Minimum direct gap, effective electron mass and effective hole mass for a set of crystals that contain zinc

For 9 crystals that contain zinc, the table gives minimum direct gap, effective electron mass and effective hole mass. The values come from PBE+D3(BJ) calculations that I run in VASP 6.6.1. Unlike the other columns, the mean atomic mass follows directly from the formula.

```
crystal	mean atomic mass (u)	minimum direct gap (eV)	electron mass (mₑ)	hole mass (mₑ)
Zn2AsI (R3m)	83.1	0.4	0.09	0.13
Zn2PI (R3m)	72.2	0.9	0.16	0.23
MgZnO2 (P-4m2)	30.4	2.0	0.27	0.82
MgZnBr4 (P2/m)	68.2	3.4	0.35	1.12
Zn3Pb5O8 (P4mm)	85.0	0.8	0.39	0.77
ZnAl2SiO6 (P-3m1)	24.3	0.6	0.43	1.37
ZnPb3O4 (P4mm)	93.9	1.8	0.45	1.93
ZnPbI4 (P3m1)	130.0	2.0	0.47	0.80
ZnCd2SnO4 (Pmm2)	59.1	1.5	0.69	4.18
```

The effective electron mass ranges from 0.09 mₑ for Zn2AsI up to 0.69 mₑ for ZnCd2SnO4. On the whole, the effective electron mass rises with the effective hole mass: where the effective hole mass is larger, the effective electron mass tends to be larger too. Compare MgZnO2 with Zn3Pb5O8. The effective hole mass is 0.82 mₑ for MgZnO2 and 0.77 mₑ for Zn3Pb5O8. The effective electron mass is 0.27 mₑ and 0.39 mₑ. So MgZnO2 has the larger effective hole mass and yet the smaller effective electron mass. Another exception comes from MgZnBr4 and ZnPbI4. The effective hole mass of MgZnBr4 is larger, at 1.12 mₑ compared with 0.80 mₑ for ZnPbI4, but MgZnBr4 still shows an effective electron mass of 0.35 mₑ, which is smaller than the 0.47 mₑ of ZnPbI4. Averaged over the crystals that contain iodine, 3 in all, the effective electron mass is 0.24 mₑ. For the rest it is 0.43 mₑ.